## Change in volume per atom and maximum gap near the Fermi level of point defects in crystals that contain oxygen

Listed below are the change in volume per atom and maximum gap near the Fermi level of 8 point defects in crystals that contain oxygen. All values were obtained from calculations with PBEsol in the unnamed plane-wave code.

```
crystal    crystal structure                      defect  change in volume (%)  max. gap near the Fermi level (eV)
ZrTiPb2O6               P4mm  Cl-doped, cell of 30 atoms                 7.773                               2.478
ScInSi2O7                 C2  Sb-doped, cell of 33 atoms                 3.510                               1.986
BiVO4                 I4_1/a                    3.12% Cl                 2.645                               1.786
ZnAl2O4               spinel                    12.5% Se                 1.933                               2.043
Na2MoO4               spinel  Nb-doped, cell of 28 atoms                 1.006                               4.181
SiGeSn2O8               Imm2  In-doped, cell of 48 atoms                 0.717                               1.707
NbBiO4                  Pnna  Ge-doped, cell of 48 atoms                -0.373                               1.242
Bi2SeO2               I4/mmm  Ga-doped, cell of 25 atoms                -0.873                               0.522
```

In this set, the maximum gap near the Fermi level is largest for Nb-doped Na2MoO4 and smallest for Ga-doped Bi2SeO2, with values of 4.181 eV and 0.522 eV. For most entries, a larger change in volume per atom is accompanied by a larger maximum gap near the Fermi level. An exception is found in Sb-doped ScInSi2O7 and Nb-doped Na2MoO4: Sb-doped ScInSi2O7 has the larger change in volume per atom of the two (3.510 % against 1.006 %), yet its maximum gap near the Fermi level is smaller than that of Nb-doped Na2MoO4 (1.986 eV against 4.181 eV). The mean maximum gap near the Fermi level is 1.183 eV among the 3 crystals that contain bismuth and 2.479 eV among those that do not.